**Crystals of three elements: Debye temperature and entropy at 298 K**

This table holds Debye temperature and entropy at 298 K of 14 crystals of three elements. Each value is a PET-OMAD-S result from UPET.

```
crystal	structure	elastic Debye temperature (K)	entropy at 298 K (J/(K·mol of atoms))
YTlSe2	R-3m	203.0	46
Hf3NbC4	Pm-3m	539.6	20
B3SbAs2	Imm2	533.7	18
LiMgP	half-Heusler	578.1	22
TaCo2Ir	P4/mmm	447.0	30
NbWSi4	P4/mmm	572.0	23
Y3InC	Pm-3m	381.2	35
Al2BSb3	P3m1	285.8	30
K7NaSe4	P-43m	181.1	45
SiSn3C4	P-43m	510.2	18
Al2InAs3	P3m1	300.1	32
PdAsS	P2_13	319.6	30
Al3InP4	I-42m	418.7	25
Ba4Te3Se	Pm-3m	173.7	50
```

Mostly, the Debye temperature is lower in crystals whose entropy at 298 K is higher. NbWSi4 and SiSn3C4 go against this. NbWSi4 has the higher entropy at 298 K (23 J/(K·mol of atoms) against 18 J/(K·mol of atoms)), yet its Debye temperature is higher: 572.0 K against 510.2 K.